This table contains 6 crystals of space group I-4m2. Their volume per atom and density were not taken from experiment but calculated with HSE06 in the unnamed code. The mean atomic mass is not a calculated result but follows directly from the chemical formula.

| crystal | volume per atom (Å³) | density (g/cm³) | mean atomic mass (u) |
|---|---|---|---|
| SnPb | 29.6 | 9.126 | 163 |
| Sc2GeTe4 | 28.9 | 5.525 | 96 |
| In3AsN2 | 19.1 | 6.490 | 75 |
| ZnBeTeSe | 22.7 | 5.130 | 70 |
| Ga3AsN2 | 14.6 | 5.930 | 52 |
| Al3AsN2 | 13.6 | 3.739 | 31 |

Among the listed crystals, the density of SnPb is highest and that of Al3AsN2 is lowest, with 9.126 g/cm³ and 3.739 g/cm³ respectively. The mean atomic mass and the density largely increase together: the higher the density, the higher the mean atomic mass in most cases. An exception to this tendency is In3AsN2: its density is higher than that of Sc2GeTe4 (6.490 g/cm³ against 5.525 g/cm³), yet its mean atomic mass is lower (75 u against 96 u). For Sc2GeTe4, the mean atomic mass is higher than for In3AsN2, yet the density is lower. This follows from the larger volume per atom of Sc2GeTe4, 28.9 Å³ compared with 19.1 Å³. A steady rise of the density is found along the series Al3AsN2 3.739 g/cm³, Ga3AsN2 5.930 g/cm³, In3AsN2 6.490 g/cm³, in which a single element is replaced by the next one down its group.